# Films that contain hafnium compared by ionisation energy and band gap

The table lists the ionisation energy and band gap of 11 films that contain hafnium, calculated with PBE0@PBE in GPAW 26.7.0. The structures used here come from an earlier relaxation with PBE.

\begin{tabular}{lrrrr}
\hline
crystal & crystal structure & film & ionisation energy (eV) & band gap (eV) \\
\hline
Li2HfN2(10-11) & P-3m1 & 5.0 Å & 3.73 & 2.895 \\
MgHf2O5(001) & Cmcm & 15.7 Å & 7.11 & 5.934 \\
HfGeO4(001) & I4\_1/a & 5.3 Å & 9.09 & 5.851 \\
Sr2HfO4(010) & Pbam & 10.3 Å & 6.00 & 5.050 \\
HfO2(100) & P4\_2/nmc & 10.8 Å & 7.49 & 6.365 \\
HfSnO4(001) & P2\_1/c & 8.1 Å & 8.26 & 4.634 \\
ZrHfO4(100) & P2\_1 & 15.3 Å & 8.81 & 6.094 \\
HfGeTe4(110) & Cmc2\_1 & 11.5 Å & 5.44 & 1.576 \\
HfSiO4(110) & I4\_1/amd & 11.7 Å & 9.57 & 7.042 \\
HfAlN2F(11-20) & P-6m2 & 8.3 Å & 5.06 & 2.342 \\
HfSnS4(110) & I4\_1/a & 6.6 Å & 6.44 & 1.483 \\
\hline
\end{tabular}

HfSiO4(110) has the highest ionisation energy in the table (9.57 eV). The lowest ionisation energy is found for Li2HfN2(10-11) (3.73 eV). Sorted by band gap, the crystals fall roughly into the same order by ionisation energy. A larger band gap usually comes with a higher ionisation energy. Compare Li2HfN2(10-11) (band gap 2.895 eV, ionisation energy 3.73 eV) with HfSnS4(110) (band gap 1.483 eV, ionisation energy 6.44 eV). The band gap is larger for Li2HfN2(10-11), but the ionisation energy is lower, contrary to the tendency. Another exception is HfO2(100). Its band gap of 6.365 eV is larger than the 5.851 eV of HfGeO4(001), yet its ionisation energy, 7.49 eV, is lower than that of HfGeO4(001) (9.09 eV). Averaged over the 7 crystals that contain oxygen, the ionisation energy is 8.05 eV, compared with 5.17 eV for the rest.